For 6 crystals that contain arsenic, the lattice thermal conductivity at 300 K and mean nearest-neighbour distance were calculated with PET-OMAD-S. The program used was UPET. The table below shows the results.

\begin{tabular}{lrrr}
\hline
crystal & structure & lattice thermal conductivity at 300 K (W/(m K)) & mean nearest-neighbour distance (Å) \\
\hline
CaCd2As2 & P-3m1 & 2.30 & 2.758 \\
BaLiAs & P-6m2 & 2.55 & 2.874 \\
BaMg2As2 & P-3m1 & 4.67 & 2.825 \\
AlIn2As3 & P3m1 & 13.70 & 2.543 \\
Ga3AlAs4 & I-42m & 25.15 & 2.454 \\
Al5Sb3As2 & Imm2 & 26.78 & 2.528 \\
\hline
\end{tabular}

In general, the lattice thermal conductivity at 300 K is lower where the mean nearest-neighbour distance is larger, although there are exceptions. The tendency does not hold for BaLiAs and CaCd2As2. For BaLiAs, the mean nearest-neighbour distance is 2.874 Å and the lattice thermal conductivity at 300 K is 2.55 W/(m K). For CaCd2As2, they are 2.758 Å and 2.30 W/(m K). So BaLiAs has the larger mean nearest-neighbour distance but the higher lattice thermal conductivity at 300 K.